Band gap, density and volume per atom computed for crystals of space group P-1 that contain sulfur

Values of band gap, density and volume per atom for 12 crystals of space group P-1 that contain sulfur follow. They were calculated with r2SCAN+D3(BJ) in VASP. Unlike the other columns, the mean atomic mass is taken from the formula.

```
crystal	mean atomic mass (u)	band gap (eV)	density (g/cm³)	volume per atom (Å³)
Hf2TeSeS2	104.6	0.61	6.82	25.462
Sn3Se4S2	81.8	1.12	5.38	25.246
Hf4TiSnS12	70.3	0.59	5.33	21.907
BiSbS4	76.5	1.10	5.32	23.896
Sn3Se2S4	71.4	1.39	4.91	24.135
ZrHfS4	66.3	1.23	4.91	22.435
Sn2SeS3	68.8	1.43	4.78	23.873
Ge3Se2S4	56.0	0.60	4.48	20.744
Zr3Se2S4	62.2	0.94	4.35	23.767
NbS2Br2	63.4	1.72	4.33	24.326
NbS3	47.3	0.49	4.13	18.989
H2C6S2I2O	31.4	0.00	3.12	16.719
```

Of all entries, NbS2Br2 has the largest band gap and H2C6S2I2O the smallest band gap, at 1.72 eV and 0.00 eV. Band gap and volume per atom tend to rise together. The trend does not hold for Sn2SeS3 and Hf2TeSeS2. Sn2SeS3 has the larger band gap, 1.43 eV against 0.61 eV, but its volume per atom is smaller, 23.873 Å³ against 25.462 Å³. Calculations of this kind cannot tell whether each crystal can be made, and some of them exist only on paper.